# Data set: formation energy and mean nearest-neighbour distance of crystals that contain phosphorus

Here we report the formation energy and mean nearest-neighbour distance for 10 crystals that contain phosphorus, all calculated with PET-OMat-S using UPET.

```
crystal        structure  formation energy (eV/atom)  mean nearest-neighbour distance (Å)
BaSrIn4P4          P-3m1                     -0.5979                                2.767
Al2Ga2InP5         I-4m2                     -0.4523                                2.408
K8ZnHgAs2P2           Pm                     -0.4227                                2.927
AlGa2InAsP3         Ima2                     -0.3821                                2.429
Ga6In6Sb2AsP9         Pm                     -0.2446                                2.477
In8As3P5              Pm                     -0.2248                                2.598
AgPS3               C2/m                     -0.1795                                2.157
FeMoSbP               Pm                     -0.1374                                2.423
AlPN2              P-4m2                     -0.1254                                1.918
InBP2              P-4m2                      0.0506                                2.184
```

The data show a tendency for the mean nearest-neighbour distance to fall as the formation energy rises, so crystals with a higher formation energy mostly show a smaller mean nearest-neighbour distance. The tendency does not hold for In8As3P5 and Al2Ga2InP5. Although In8As3P5 has a higher formation energy (-0.2248 eV/atom, against -0.4523 eV/atom for Al2Ga2InP5), its mean nearest-neighbour distance of 2.598 Å is larger than the 2.408 Å of Al2Ga2InP5.